A comparison of maximum atomic spin moments across crystals that contain nickel

This table collects calculated maximum atomic spin moments for 12 crystals that contain nickel. The calculations were carried out in CP2K with LDA. The geometries come from an earlier relaxation with rev-vdW-DF2. The column for mean atomic mass follows from the formula alone and did not need any calculation.

| crystal | structure | mean atomic mass (u) | max. spin moment of an atom (μB) |
|---|---|---|---|
| NiI2 | R-3m | 104.2 | 1.155 |
| MnNiTe2 | R3m | 92.2 | 3.694 |
| NiIBr | R3m | 88.5 | 1.228 |
| NiBr2 | CdI2 type | 72.8 | 1.302 |
| MnNiSe2 | R3m | 67.9 | 3.595 |
| CoNiBi2O6 | P4mm | 63.2 | 0.000 |
| FeNiSeS | Pmm2 | 56.4 | 2.261 |
| ZnNiO2 | R-3m | 39.0 | 1.366 |
| CrNiO4 | Amm2 | 29.1 | 0.000 |
| V2NiO6 | C2/m | 28.5 | 1.474 |
| NiH2O2 | P-3m1 | 18.5 | 1.575 |
| NiH2O2 | C2/m | 18.5 | 1.528 |

If the table is split into the 6 crystals that contain oxygen and the remainder, the mean maximum atomic spin moment is 0.991 μB for the first group and 2.206 μB for the second. No clear trend links the mean atomic mass to the maximum atomic spin moment in this set of results.